## Table of calculated mean nearest-neighbour distance and band gap: crystals of space group Imma that contain oxygen

We calculate the mean nearest-neighbour distance and band gap of 9 crystals of space group Imma that contain oxygen with r2SCAN, using VASP, and collect the values in the table below. The mean atomic mass column derives from the formula of each crystal, not from the calculations.

```
crystal	mean atomic mass (u)	mean nearest-neighbour distance (Å)	band gap (eV)
LiBiTeO6	48.8	2.006	0.747
La2HfTiO7	56.0	2.090	3.551
PdPbO2	86.4	2.113	0.000
ScAlO3	24.0	1.914	3.998
PdGeO2	52.8	2.035	0.000
YAlO3	32.8	1.956	4.949
Ba2Ta2O7	68.1	2.084	3.434
LaAlO3	42.8	2.020	4.240
SrZrO3	45.4	2.181	1.739
```

Of all entries, SrZrO3 reaches the largest mean nearest-neighbour distance (2.181 Å), while ScAlO3 shows the smallest (1.914 Å). Crystals with a higher mean atomic mass mostly have a larger mean nearest-neighbour distance as well.

The tendency does not hold between Ba2Ta2O7 and SrZrO3: the mean atomic mass is 68.1 u for Ba2Ta2O7 and 45.4 u for SrZrO3, but the mean nearest-neighbour distance is 2.084 Å for Ba2Ta2O7 and 2.181 Å for SrZrO3, so Ba2Ta2O7 has the smaller mean nearest-neighbour distance. With only one element exchanged down its group, the mean nearest-neighbour distance grows step by step: ScAlO3 1.914 Å, YAlO3 1.956 Å, LaAlO3 2.020 Å.